For 7 crystals of space group P-4m2 that contain tin, the table gives elastic constant C13, lattice parameter a and elastic constant C44. Everything in it was computed with r2SCAN in VASP. The mean atomic mass column comes straight from the formula, not from the calculations.

| crystal | C13 (GPa) | mean atomic mass (u) | a (Å) | C44 (GPa) |
|---|---|---|---|---|
| Si7Sn | 56.5 | 39 | 3.936 | 71 |
| Si3Sn | 52.2 | 51 | 4.036 | 62 |
| Si2GeSn | 47.2 | 62 | 4.081 | 62 |
| SiGe2Sn | 44.3 | 73 | 4.112 | 57 |
| Ge3Sn | 40.2 | 84 | 4.174 | 52 |
| SiSn3 | 36.0 | 96 | 4.441 | 39 |
| GeSnPb2 | 30.0 | 151 | 4.632 | 24 |

Si7Sn has the highest elastic constant C13 in the table (56.5 GPa), and GeSnPb2 has the lowest elastic constant C13 (30.0 GPa). Sorted by lattice parameter a, the crystals come out in precisely the opposite order to sorting by elastic constant C13, without a single exception. Taking the 4 crystals that contain germanium as one group, their mean elastic constant C13 is 40.4 GPa, while the other crystals average 48.2 GPa.